This section treats 13 films that contain zinc. The table gives their minimum direct gap, electron affinity and ionisation energy, each computed with r2SCAN in the unnamed plane-wave code. The geometries rest on PBEsol, with which we relax each crystal before the calculations reported here.

| crystal | crystal structure | film | minimum direct gap (eV) | electron affinity (eV) | ionisation energy (eV) |
|---|---|---|---|---|---|
| ZnGa2S4(101) | I-42m | 4.6 Å | 2.484 | 4.107 | 6.6 |
| ZnS(11-20) | R3m | 3.8 Å | 3.466 | 2.902 | 6.4 |
| Zn2Cd2TeS3(11-20) | P3m1 | 4.0 Å | 3.066 | 3.174 | 6.2 |
| Zn2CdHgS4(11-20) | P3m1 | 5.9 Å | 2.406 | 3.810 | 6.2 |
| Zn4CdS5(11-20) | R3m | 5.8 Å | 2.726 | 3.475 | 6.2 |
| ScZnAlO4(11-20) | R3m | 8.0 Å | 3.758 | 2.437 | 6.1 |
| MgZn3O4(010) | Cm | 4.9 Å | 2.333 | 3.627 | 6.0 |
| ZnBe2CdTe3Se(010) | Cm | 10.3 Å | 2.552 | 3.377 | 5.7 |
| Zn5Te2S3(100) | C2 | 17.8 Å | 1.606 | 4.069 | 5.7 |
| ZnHgTeSe(11-20) | R3m | 4.3 Å | 1.915 | 3.646 | 5.6 |
| ScZn2Te3H(11-20) | P-6m2 | 5.8 Å | 1.041 | 4.488 | 5.4 |
| ZnHg4Te4Se(11-20) | R3m | 9.0 Å | 1.029 | 4.183 | 5.2 |
| SrZn2Sb2(11-20) | P-3m1 | 6.7 Å | 0.982 | 3.212 | 3.9 |

For the electron affinity, ScZn2Te3H(11-20) marks the upper end of the table at 4.488 eV, and ScZnAlO4(11-20) marks the lower end at 2.437 eV. A larger minimum direct gap tends to go with a smaller electron affinity in this table. One exception concerns ZnGa2S4(101) and SrZn2Sb2(11-20): ZnGa2S4(101) has the larger minimum direct gap, 2.484 eV compared with 0.982 eV, but its electron affinity, 4.107 eV, is larger than the 3.212 eV of SrZn2Sb2(11-20).